# Table of elastic constant C11, elastic constant C13, shear modulus and bulk modulus: crystals of space group R3m

The table collects calculated elastic constant C11, elastic constant C13, shear modulus and bulk modulus for 9 crystals of space group R3m. The method was LDA, and the program GPAW.

| crystal | C11 (GPa) | C13 (GPa) | shear modulus (GPa) | bulk modulus (GPa) |
|---|---|---|---|---|
| GeTe | 116 | 29 | 37.09 | 48.6 |
| GeSe | 129 | 35 | 39.42 | 55.4 |
| GaInAsP | 132 | 40 | 38.41 | 73.7 |
| NaAlSeS | 135 | 28 | 39.75 | 61.3 |
| GeS | 140 | 38 | 44.72 | 60.4 |
| Al2AsP | 150 | 44 | 44.09 | 82.7 |
| AlBAs2 | 175 | 47 | 62.41 | 95.4 |
| Y2Ni2SiTe | 177 | 77 | 54.05 | 105.0 |
| TiSi4C5 | 444 | 85 | 92.10 | 217.3 |

Looking down the column for bulk modulus, we find the highest value for TiSi4C5 (217.3 GPa) and the lowest for GeTe (48.6 GPa). As a rule, though not always, the crystals whose elastic constant C11 is higher are also those whose bulk modulus is higher. Compare GeS with GaInAsP. The elastic constant C11 of GeS is 140 GPa, that of GaInAsP 132 GPa, and yet the bulk modulus of GeS (60.4 GPa) is lower than that of GaInAsP (73.7 GPa). Averaged over the 3 crystals that contain germanium, the bulk modulus is 54.8 GPa. Over the remaining crystals it is 105.9 GPa. Along GeS 60.4 GPa, GeSe 55.4 GPa, GeTe 48.6 GPa, where one element moves down its group while the rest stay the same, the bulk modulus decreases step by step.

The calculations leave open whether each of these crystals can be made, and some of them have so far existed only on paper.